Calculated minimum direct gap and formation energy for crystals of three elements

Here are 12 crystals of three elements with their minimum direct gap and formation energy. The values come from PBE+D3(BJ) calculations run in CP2K 2026.2.

```
crystal   structure  minimum direct gap (eV)  formation energy (eV/atom)
NaBiS2         R-3m                    1.563                     -0.9035
CaHgCl4       P-4m2                    1.730                     -1.5894
AlB7P8         Imm2                    0.509                      0.1576
Al5AsP4        Imm2                    1.474                     -0.5883
ZnHgCl4       P-4m2                    2.200                     -0.9638
GaAlAs2       P-4m2                    1.028                     -0.3598
Cs3GaCl6      Fm-3m                    3.595                     -1.7862
Mg2CdCl6       C2/m                    4.154                     -1.7097
AgAsS2         R-3m                    1.106                     -0.1815
AlGa2N3      P6_3mc                    2.417                     -0.9014
ZnSnSe2         R3m                    0.673                     -0.3937
LaAlS3        I-4m2                    0.289                     -1.5865
```

The minimum direct gap runs from 0.289 eV for LaAlS3 up to 4.154 eV for Mg2CdCl6. On the whole, formation energy goes down as minimum direct gap goes up: where the minimum direct gap is larger, the formation energy tends to be lower. Compare Al5AsP4 and LaAlS3: Al5AsP4 has a minimum direct gap of 1.474 eV and LaAlS3 one of 0.289 eV, so Al5AsP4 has the larger minimum direct gap. Its formation energy is higher, though: -0.5883 eV/atom for Al5AsP4, -1.5865 eV/atom for LaAlS3. Mean minimum direct gap: 2.920 eV for the 4 crystals that contain chlorine, 1.132 eV for all others.